### Table: band gap and net spin moment per atom for crystals that contain manganese

We ran PBEsol+U calculations in SIESTA on 10 crystals that contain manganese and collected their band gap and net spin moment per atom in the table below. Before these calculations, all structures had been relaxed with PBE. Unlike the other columns, the mean atomic mass is simply worked out from the formula.

```
crystal            band gap (eV)  net moment per atom (μB)  mean atomic mass (u)
MgMnF4 (P4/mmm)              3.7                      0.83                 25.87
HfMnO3 (R3c)                 3.5                      0.00                 56.29
SrMnF4 (I4/mcm)              3.3                      0.83                 36.43
Mg4MnO5 (R-3m)               2.5                      0.50                 23.22
MnZnF4 (P4/mmm)              2.5                      0.83                 32.72
LiNbMnO4 (P4_322)            2.4                      0.71                 31.25
Ti2MnZnO6 (R3)               2.2                      0.50                 31.20
Ta2Mn2O7 (Fd-3m)             1.9                      0.91                 53.07
Ti2MnNiO6 (R3)               1.9                      0.30                 30.54
NaMnAsO4 (Pnma)              1.6                      0.71                 30.98
```

We see no clear connection between the net spin moment per atom and the mean atomic mass in these crystals.